## Crystals of space group I-42m that contain oxygen and their elastic constant C44, birefringence, Debye temperature and Poisson's ratio

Using VASP 6.6.1 at the PBEsol level, we obtain the elastic constant C44, birefringence, Debye temperature and Poisson's ratio for 6 crystals of space group I-42m that contain oxygen. The table below summarizes them.

| crystal | C44 (GPa) | birefringence, extraordinary less ordinary index | elastic Debye temperature (K) | Poisson's ratio |
|---|---|---|---|---|
| Al4CN2O | 148.14 | −0.0150 | 840.67 | 0.27 |
| Li3NbO8 | 16.43 | 0.0275 | 460.66 | 0.28 |
| K3TaO8 | 11.17 | 0.0150 | 270.79 | 0.30 |
| Rb3NbO8 | 10.35 | −0.0056 | 249.57 | 0.30 |
| Rb3TaO8 | 10.31 | 0.0066 | 229.83 | 0.30 |
| Cs3TaO8 | 8.36 | 0.0104 | 188.99 | 0.33 |

We find no clear connection between the birefringence and the Poisson's ratio of these crystals. For the birefringence, Li3NbO8 marks the upper end of the table at 0.0275, and Al4CN2O marks the lower end at -0.0150. Replacing one element by the next heavier member of its group does not shift the birefringence consistently: K3TaO8 0.0150, Rb3TaO8 0.0066, Cs3TaO8 0.0104.